**Calculated bulk modulus, shear modulus, formation energy and Debye temperature for crystals of two elements**

The table lists bulk modulus, shear modulus, formation energy and Debye temperature for 9 crystals of two elements, all calculated with PET-MAD-S 1.6 in UPET.

\begin{tabular}{lrrrrr}
\hline
crystal & structure & bulk modulus (GPa) & shear modulus (GPa) & formation energy (eV/atom) & elastic Debye temperature (K) \\
\hline
Na5Li & P-3m1 & 9 & 3 & 0.020 & 187.59 \\
SrSn2 & P4\_332 & 38 & 5 & -0.433 & 102.85 \\
MgSe & zinc blende & 47 & 17 & -1.473 & 259.75 \\
Mg5Cd & P-62m & 41 & 21 & -0.042 & 313.40 \\
AgSi4 & Fmmm & 92 & 26 & 0.381 & 323.44 \\
AuP2 & P2\_1/c & 82 & 37 & -0.065 & 274.73 \\
LiAl & Fd-3m & 46 & 38 & -0.190 & 604.78 \\
RuSb4 & P2\_1/c & 86 & 46 & -0.055 & 275.55 \\
MgSe & rock salt & 66 & 47 & -1.470 & 402.28 \\
\hline
\end{tabular}

AgSi4 has the highest bulk modulus of the set, 92 GPa, while the lowest bulk modulus is that of Na5Li, 9 GPa. On the whole, shear modulus and bulk modulus rise together. Where the shear modulus is higher, the bulk modulus is mostly higher too. An exception is MgSe (rock salt) against AgSi4. Its shear modulus is higher (47 GPa against 26 GPa), yet its bulk modulus is lower (66 GPa against 92 GPa).